This table gives the change in volume per atom and distance to the site's neighbours for 16 point defects in crystals that contain selenium. The values come from calculations with PBE+D3(BJ), done in GPAW.

| crystal | crystal structure | defect | change in volume (%) | mean distance to neighbours (Å) |
|---|---|---|---|---|
| TaSe2 | P6_3/mmc | P-doped, cell of 24 atoms | −0.805 | 2.448 |
| TaMoSe2S2 | P3m1 | Nb-doped, cell of 24 atoms | 0.934 | 2.512 |
| Mo4SeS7 | Pm | 7.14% As | −0.381 | 2.517 |
| TiSe2 | CdI2 type | Al-doped, cell of 27 atoms | 0.998 | 2.537 |
| ZrHf3Se3S5 | Pm | P-doped, cell of 24 atoms | −1.261 | 2.542 |
| WSeS | Cm | 25% As | −0.997 | 2.556 |
| ZrSnSe3S | P3m1 | P-doped, cell of 24 atoms | −2.129 | 2.574 |
| Hf2TeSe3 | P-3m1 | 8.33% Nb | −1.907 | 2.687 |
| NbWSe4 | P-6m2 | In-doped, cell of 24 atoms | 3.533 | 2.698 |
| TiSn3Se4S4 | P3m1 | Sb-doped, cell of 36 atoms | 0.006 | 2.717 |
| GeSnSe3S | P3m1 | Bi-doped, −1.6% biaxial strain in the (0001) plane, cell of 24 atoms | 0.683 | 2.730 |
| Se | P3_121 | Bi-doped, +3% biaxial strain in the (0001) plane, cell of 27 atoms | 0.292 | 2.751 |
| VBiSe4 | P-6m2 | Sn-doped, cell of 24 atoms | −0.828 | 2.770 |
| Zr2HfSeS5 | P3m1 | Br-doped, cell of 36 atoms | −0.040 | 2.777 |
| HfSe2 | CdI2 type | Br-doped, −0.5% biaxial strain in the (0001) plane, cell of 27 atoms | 0.558 | 2.800 |
| Ga2In2TeSe3 | P3m1 | I-doped, cell of 32 atoms | 1.837 | 2.961 |

For these crystals, the distance to the site's neighbours and the change in volume per atom appear unrelated. The change in volume per atom of In-doped NbWSe4 is 3.533 %, the largest in the table. The change in volume per atom of P-doped ZrSnSe3S is −2.129 %, the smallest.